## Films with (11-20) faces: ionisation energy, minimum direct gap, electron affinity and surface energy

We start from a table of 13 films with (11-20) faces. The columns give the ionisation energy, minimum direct gap, electron affinity and surface energy, which were obtained from PBEsol calculations run in GPAW.

<table>
<tr><th>crystal</th><th>crystal structure</th><th>film</th><th>ionisation energy (eV)</th><th>minimum direct gap (eV)</th><th>electron affinity (eV)</th><th>surface energy (J/m²)</th></tr>
<tr><td>AlCuTe2(11-20)</td><td>R-3m</td><td>4.0 Å</td><td>5.241</td><td>1.853</td><td>3.46</td><td>0.225</td></tr>
<tr><td>K4TeSe(11-20)</td><td>R-3m</td><td>11.1 Å</td><td>3.769</td><td>1.888</td><td>1.94</td><td>0.231</td></tr>
<tr><td>ZnPtAs2(11-20)</td><td>R3m</td><td>4.0 Å</td><td>4.954</td><td>0.632</td><td>4.61</td><td>0.379</td></tr>
<tr><td>AlIn2Sb2As(11-20)</td><td>P3m1</td><td>4.4 Å</td><td>5.051</td><td>1.483</td><td>3.70</td><td>0.438</td></tr>
<tr><td>Ga5Sb3As2(11-20)</td><td>R3m</td><td>4.2 Å</td><td>5.006</td><td>1.390</td><td>3.87</td><td>0.468</td></tr>
<tr><td>In2SbAs(11-20)</td><td>R3m</td><td>6.7 Å</td><td>4.764</td><td>0.529</td><td>4.56</td><td>0.498</td></tr>
<tr><td>AlInS3(11-20)</td><td>R3c</td><td>6.3 Å</td><td>6.122</td><td>1.242</td><td>4.88</td><td>0.560</td></tr>
<tr><td>AlGaSbAs(11-20)</td><td>P3m1</td><td>6.2 Å</td><td>5.083</td><td>0.840</td><td>4.69</td><td>0.598</td></tr>
<tr><td>AlInAs2(11-20)</td><td>R3m</td><td>10.4 Å</td><td>5.133</td><td>1.058</td><td>4.34</td><td>0.645</td></tr>
<tr><td>NaNbO3(11-20)</td><td>R3c</td><td>5.5 Å</td><td>5.824</td><td>3.364</td><td>2.50</td><td>0.746</td></tr>
<tr><td>GaP(11-20)</td><td>wurtzite</td><td>7.7 Å</td><td>5.531</td><td>1.903</td><td>3.79</td><td>0.803</td></tr>
<tr><td>AlInTeC(11-20)</td><td>R3m</td><td>5.8 Å</td><td>4.728</td><td>0.444</td><td>4.37</td><td>0.870</td></tr>
<tr><td>MgSiN2(11-20)</td><td>P3m1</td><td>7.7 Å</td><td>4.819</td><td>1.740</td><td>3.08</td><td>1.047</td></tr>
</table>

The surface energy and the ionisation energy do not seem to follow each other here in any clear way.